Survey of volume per atom and bulk modulus in crystals of space group R3c

This table collects the volume per atom and bulk modulus of 10 crystals of space group R3c. The values come from PBEsol calculations carried out in VASP.

```
crystal  volume per atom (Å³)  bulk modulus (GPa)
NaBiO3                   13.3               99.74
GaInS3                   19.9               82.55
Na3AsS3                  21.6               24.45
RuBiO3                   11.8              187.08
ZnSiO3                    8.4              249.17
AgNO3                    12.7               29.06
LiTaO3                   10.5              131.64
CsGeF3                   20.9               12.77
NaNbO3                   11.9              117.78
LiOsO3                    9.7              171.99
```

Crystals with a higher bulk modulus tend to have a smaller volume per atom. An exception is NaBiO3. With a higher bulk modulus than AgNO3 (99.74 GPa and 29.06 GPa), it has the larger volume per atom (13.3 Å³ and 12.7 Å³). Averaged over the 7 crystals that contain oxygen, the bulk modulus is 140.92 GPa. The remaining crystals average 39.92 GPa. At the two ends of the range in bulk modulus stand ZnSiO3, with 249.17 GPa, and CsGeF3, with 12.77 GPa.